# Crystals of space group P-62m that contain tin compared by density and lattice parameter c

The table below lists the density and lattice parameter c of 8 crystals of space group P-62m that contain tin, all calculated with r2SCAN in the unnamed code.

```
crystal  density (g/cm³)  c (Å)
LuAgSn              9.87   4.43
Ni6Sn2B             9.01   3.06
YAgSn               7.40   4.48
ScAgSn              7.05   4.33
ZrHfSn              9.53   3.92
HfAgSn             10.89   4.34
Sn                  7.29   3.27
ThCoSn             10.80   4.05
```

No crystal in the table exceeds HfAgSn in density (10.89 g/cm³), and none falls below ScAgSn (7.05 g/cm³). We looked for a link between the density and the lattice parameter c in this table and found none that is clear. With a density of 7.40 g/cm³ and 7.29 g/cm³, YAgSn and Sn are almost alike in this respect. Their lattice parameter c is not: 4.48 Å against 3.27 Å.